The table lists the calculated net spin moment per atom outside the frozen 4f shells, formation energy and volume per atom of 7 crystals of space group R3m, obtained with PBE in VASP 6.6.1.

<table>
<tr><th>crystal</th><th>net moment per atom, without frozen 4f (μB)</th><th>formation energy (eV/atom)</th><th>volume per atom (Å³)</th></tr>
<tr><td>TbTmGa3Ni14</td><td>0.0</td><td>-0.363</td><td>12.89</td></tr>
<tr><td>NdSmFe4Co13</td><td>1.5</td><td>-0.066</td><td>13.11</td></tr>
<tr><td>Nd2Fe4Co13</td><td>1.5</td><td>-0.056</td><td>13.18</td></tr>
<tr><td>SmDyFe17</td><td>2.0</td><td>0.008</td><td>13.55</td></tr>
<tr><td>Pr3MgNi14</td><td>0.2</td><td>-0.275</td><td>14.32</td></tr>
<tr><td>Ca2Pr3Al8Fe</td><td>0.0</td><td>-0.308</td><td>22.66</td></tr>
<tr><td>Dy13Mg7Co4</td><td>0.0</td><td>-0.140</td><td>25.17</td></tr>
</table>

The formation energy ranges from -0.363 eV/atom for TbTmGa3Ni14 to 0.008 eV/atom for SmDyFe17. A higher formation energy tends to go with a larger net spin moment per atom outside the frozen 4f shells. Dy13Mg7Co4 departs from this: its formation energy is higher than that of Pr3MgNi14 (-0.140 eV/atom against -0.275 eV/atom), yet its net spin moment per atom outside the frozen 4f shells is smaller (0.0 μB against 0.2 μB). For the 4 crystals that contain iron, the mean formation energy is -0.105 eV/atom, against -0.259 eV/atom for the others.